The table below lists the density of states near the Fermi level, net spin moment per atom and work function of 9 films that contain ruthenium, all of which were calculated with PBE in VASP 6.6.1. Before these calculations, the crystal structures had been relaxed with PBEsol.

| crystal | crystal structure | film | DOS within 0.2 eV of the Fermi level (states/eV per atom) | net moment per atom (μB) | work function (eV) |
|---|---|---|---|---|---|
| CoRuSiGe(100) | – | 14 Å, Ge at the surface | 0.527 | 0.079 | 4.315 |
| CrRu2Si(110) | Heusler | 8.3 Å | 0.890 | 0.483 | 4.655 |
| Fe2RuPb(110) | Heusler | 4.3 Å | 1.015 | 1.497 | 4.242 |
| FeRu2Sn(110) | Heusler | 8.7 Å | 1.016 | 0.917 | 4.543 |
| FeRu(111) | – | 8 Å, Ru at the surface | 1.151 | 0.624 | 5.027 |
| Fe3CoRu(100) | – | 11 Å, Ru at the surface | 1.176 | 1.895 | 4.697 |
| CuRu3(111) | Cu3Au type | 4.3 Å | 1.272 | 0.303 | 5.130 |
| CoNi2CuRu(001) | – | 12 Å, Ru at the surface | 1.277 | 0.554 | 4.954 |
| CoRu2Sn(110) | Heusler | 4.3 Å | 1.529 | 0.643 | 4.538 |

Of all the entries, Fe3CoRu(100) shows the largest net spin moment per atom, namely 1.895 μB, and CoRuSiGe(100) the smallest, namely 0.079 μB. Knowing the net spin moment per atom of a crystal in this table tells us little about its work function. The mean net spin moment per atom of the 4 crystals that contain iron is 1.233 μB. The crystals that remain have a mean net spin moment per atom of 0.412 μB.